Table of band gaps for crystals of space group C2/m

We ran TPSS calculations in VASP for 11 crystals of space group C2/m, and the table gives their band gaps. Structural relaxation was done beforehand, with PBE. Unlike the other columns, the mean atomic mass comes from the formula and was not calculated.

```
crystal,mean atomic mass (u),band gap (eV)
TaWSi4,79.52,0.000
HfIrMo2O8,57.55,0.000
MnCo,56.94,0.000
ZrHfSn2O8,52.93,2.215
MnPtS2,78.53,0.292
Zr4HfNb2N7,59.09,0.000
In2Ge2O7,44.26,1.909
Li5TaO5,26.88,3.867
ScAlO3,23.99,4.158
TaAlO4,45.32,4.161
Mg2GeSn2O8,37.43,2.151
```

A mean band gap of 2.637 eV holds for the 7 crystals that contain oxygen, compared with 0.073 eV for the others. Crystals with a higher mean atomic mass mostly have a smaller band gap.

An exception appears with MnPtS2 (mean atomic mass 78.53 u, band gap 0.292 eV) and MnCo (mean atomic mass 56.94 u, band gap 0.000 eV): the crystal with the higher mean atomic mass, MnPtS2, has the larger band gap. The same happens for ZrHfSn2O8 and In2Ge2O7. Although ZrHfSn2O8 has the higher mean atomic mass of the two (52.93 u for ZrHfSn2O8, 44.26 u for In2Ge2O7), its band gap is larger, with 2.215 eV against 1.909 eV for In2Ge2O7.